Table: band gaps of crystals of three elements

We look at 10 crystals of three elements. Their band gaps were calculated with PBEsol+D3. The code was SIESTA 5.4.2. The atomic positions and cells were first relaxed with HSE06. The mean atomic mass does not depend on the method. It follows from the formula.

| crystal | structure | mean atomic mass (u) | band gap (eV) |
|---|---|---|---|
| MgSiP2 | I-42d | 29 | 1.21 |
| ZnSiAs2 | I-42d | 61 | 1.19 |
| LaLuO3 | Pnma | 72 | 4.15 |
| BaSiF6 | R-3m | 35 | 7.47 |
| MgZn2N2 | P-3m1 | 37 | 0.37 |
| MgSiO3 | Cmcm | 20 | 5.04 |
| Ca2GeO4 | I4/mmm | 31 | 3.12 |
| LaLuSe3 | Pnma | 110 | 1.77 |
| MgSiAs2 | I-42d | 51 | 1.25 |
| CdSnO3 | R3c | 56 | 0.72 |

In this table, band gap and mean atomic mass show no clear relation. The largest band gap in the table belongs to BaSiF6. The smallest belongs to MgZn2N2.